Listed in the table are the density, density of states near the Fermi level and mean nearest-neighbour distance of 9 crystals that contain aluminium, computed with revPBE using the Quantum ESPRESSO code.

```
crystal      structure  density (g/cm³)  DOS within 0.2 eV of the Fermi level (states/eV per atom)  mean nearest-neighbour distance (Å)
La2AlPtPb2        Imm2              8.9                                                       0.68                               2.9367
La2AlPtSi2        Imm2              6.7                                                       0.63                               2.7181
Al2Ga           I4/mmm              4.0                                                       0.42                               2.8699
TaAlB4            Pmmm              7.8                                                       0.20                               1.9616
Li2AlPd          F-43m              4.2                                                       0.38                               2.6648
TiAlMoC          P-3m1              5.5                                                       0.32                               2.2854
TaAl              R-3m              9.9                                                       0.63                               2.8989
AlPt3       Cu3Au type             16.7                                                       0.71                               2.7791
AlCu              R-3m              5.4                                                       0.35                               2.6235
```

As a rule, though not without exceptions, the crystals whose density of states near the Fermi level is higher also have a larger mean nearest-neighbour distance. One exception is worth pointing out: AlPt3 has a higher density of states near the Fermi level than TaAl (0.71 states/eV per atom against 0.63 states/eV per atom), but its mean nearest-neighbour distance is smaller, 2.7791 Å compared with 2.8989 Å. At one end of the range is AlPt3, whose density of states near the Fermi level is highest in the table at 0.71 states/eV per atom, and at the other end is TaAlB4, whose density of states near the Fermi level is lowest, at 0.20 states/eV per atom. A word of caution: calculations like these say nothing about whether every crystal here can be made, and some of them are known only on paper.